**Computed volume per atom and Young's modulus of crystals that contain silicon**

For 6 crystals that contain silicon, the volume per atom and Young's modulus were computed with RPBE in VASP. The table shows them. The mean atomic masses are taken from the formulas and were not calculated.

```
crystal	mean atomic mass (u)	volume per atom (Å³)	Young's modulus (GPa)
SiC (zinc blende)	20.05	10.63	426
RuSi (CsCl type)	64.58	12.82	273
CoSi2 (fluorite)	38.37	13.00	170
MgSiSbN (P3m1)	47.04	20.69	76
SiGe (zinc blende)	50.36	22.59	129
Si3Sn5 (P-43m)	84.73	30.90	74
```

As a tendency, a higher Young's modulus goes with a smaller volume per atom. SiGe and MgSiSbN go against this. The Young's modulus of SiGe is higher (129 GPa against 76 GPa), but its volume per atom is larger (22.59 Å³ against 20.69 Å³). Of the crystals in the table, SiC has the highest Young's modulus, 426 GPa, and Si3Sn5 the lowest Young's modulus, 74 GPa.